## Band gaps of crystals of space group P3m1 that contain arsenic

Take 10 crystals of space group P3m1 that contain arsenic. Their band gaps were worked out with PBEsol in FLEUR, and that is what the table shows. Unlike the other columns, the mean atomic mass follows from the formula alone.

| crystal | mean atomic mass (u) | band gap (eV) |
|---|---|---|
| Al3AsP2 | 36 | 1.22 |
| AlGa2SbAs2 | 73 | 0.00 |
| AlGa2AsP2 | 51 | 1.38 |
| Ga4SbAs2P | 73 | 0.00 |
| Ga3AsP2 | 58 | 1.19 |
| CaZn2AsP | 55 | 0.61 |
| AlIn3AsP3 | 67 | 0.57 |
| B3AsP2 | 28 | 0.96 |
| In3AsPN | 77 | 0.00 |
| AlInSbAs | 85 | 0.00 |

On the whole, the higher the mean atomic mass, the smaller the band gap, as a rule rather than without fail. An exception is AlGa2AsP2: its mean atomic mass is higher than that of B3AsP2 (51 u against 28 u), yet its band gap is larger (1.38 eV against 0.96 eV). The series B3AsP2 0.96 eV, Al3AsP2 1.22 eV, Ga3AsP2 1.19 eV swaps a single element for the next one down its group, yet the band gap follows no steady direction. Averaged over the 3 crystals that contain antimony, the band gap is 0.00 eV. For the remaining ones it is 0.85 eV.

Calculations like these can't show whether every one of these crystals can be made, and some are known only on paper.